For 10 crystals of space group Pm, band gaps were calculated with r2SCANh, using VASP. The results are tabulated below. The crystal structures used here had been relaxed with r2SCAN. The mean atomic mass column comes from the chemical formula, not from the calculations.

| crystal | mean atomic mass (u) | band gap (eV) |
|---|---|---|
| MgHg3Te4 | 142.1 | 0.7 |
| CdHgTeSe | 129.9 | 0.5 |
| MgHg3Se4 | 117.7 | 0.6 |
| MgHg3S4 | 94.3 | 1.2 |
| HfW2SnO10 | 58.9 | 2.7 |
| WSnO5 | 54.6 | 2.8 |
| Ta3VO10 | 53.8 | 2.5 |
| TiWO5 | 44.5 | 2.4 |
| Al3In2B3N8 | 28.4 | 3.1 |
| Y2Al3B3N8 | 25.2 | 2.5 |

At the top of the band gap range is Al3In2B3N8 with 3.1 eV. At the bottom is CdHgTeSe with 0.5 eV. A higher mean atomic mass generally goes with a smaller band gap, though not in every case. An exception: HfW2SnO10 has a higher mean atomic mass than TiWO5 (58.9 u, 44.5 u), while its band gap of 2.7 eV is larger than the 2.4 eV of TiWO5. Mean band gap: 0.8 eV for the 4 crystals that contain mercury, 2.7 eV for the rest.

Calculations of this kind leave open whether each crystal can be made. Some of them exist only on paper.